For 8 crystals of space group P4/mmm that contain silicon I ran r2SCAN+rVV10 calculations in VASP. The table gives the resulting formation energy, lattice parameter a and density of states near the Fermi level. The mean atomic mass column comes straight from the formula.

| crystal | formation energy (eV/atom) | a (Å) | DOS within 0.2 eV of the Fermi level (states/eV per atom) | mean atomic mass (u) |
|---|---|---|---|---|
| HfTaSi2 | -0.32 | 3.69 | 0.473 | 103.90 |
| TaNbSi2 | -0.14 | 3.62 | 0.582 | 82.51 |
| ZrTaSi2 | -0.39 | 3.71 | 0.482 | 82.09 |
| TiTaSi2 | -0.28 | 3.61 | 0.538 | 71.25 |
| WMoSi4 | -0.41 | 3.20 | 0.069 | 65.36 |
| NbWSi4 | -0.39 | 3.23 | 0.221 | 64.85 |
| HfSiN2 | -0.72 | 3.13 | 0.378 | 58.65 |
| VWSi4 | -0.38 | 3.16 | 0.284 | 57.85 |

TaNbSi2 has the highest density of states near the Fermi level in the table, 0.582 states/eV per atom. WMoSi4 has the lowest, 0.069 states/eV per atom. A higher formation energy tends to go with a higher density of states near the Fermi level, though not in every case. Compare NbWSi4 and HfSiN2. The formation energy of NbWSi4 is higher (-0.39 eV/atom against -0.72 eV/atom), but its density of states near the Fermi level, 0.221 states/eV per atom, is lower than that of HfSiN2, 0.378 states/eV per atom. TiTaSi2 0.538 states/eV per atom, ZrTaSi2 0.482 states/eV per atom, HfTaSi2 0.473 states/eV per atom: one element moves down the periodic table, and the density of states near the Fermi level goes down at each step. Averaged over the 3 crystals that contain tungsten, the density of states near the Fermi level is 0.191 states/eV per atom. For the others it is 0.491 states/eV per atom.